Band gap, static permittivity and refractive index of crystals of space group Pm-3m

Quantum ESPRESSO calculations with PBE gave the band gap, static permittivity and refractive index of the 8 crystals of space group Pm-3m in the table.

```
crystal  band gap (eV)  static relative permittivity  long-wavelength refractive index
Ba3CaF8           5.98                         10.62                               1.5
Sr3CdF8           4.74                          8.93                               1.5
Sr3PbF8           5.25                         11.80                               1.6
Ca3PbF8           5.09                         12.01                               1.6
Zn3CdF8           3.01                         17.35                               1.7
Rb8SeS3           1.90                          6.59                               1.8
NaLi3I4           3.97                         55.16                               2.0
MgZn3O4           1.04                         24.29                               2.2
```

A higher refractive index generally goes with a smaller band gap here, though not in every case. The tendency fails for Sr3PbF8 compared with Sr3CdF8. Its refractive index is higher (1.6 against 1.5), but its band gap is larger (5.25 eV against 4.74 eV). Crystals that contain fluorine (5 in the table) average 4.81 eV in band gap, while the others average 2.30 eV. The band gap ranges from 1.04 eV for MgZn3O4 to 5.98 eV for Ba3CaF8.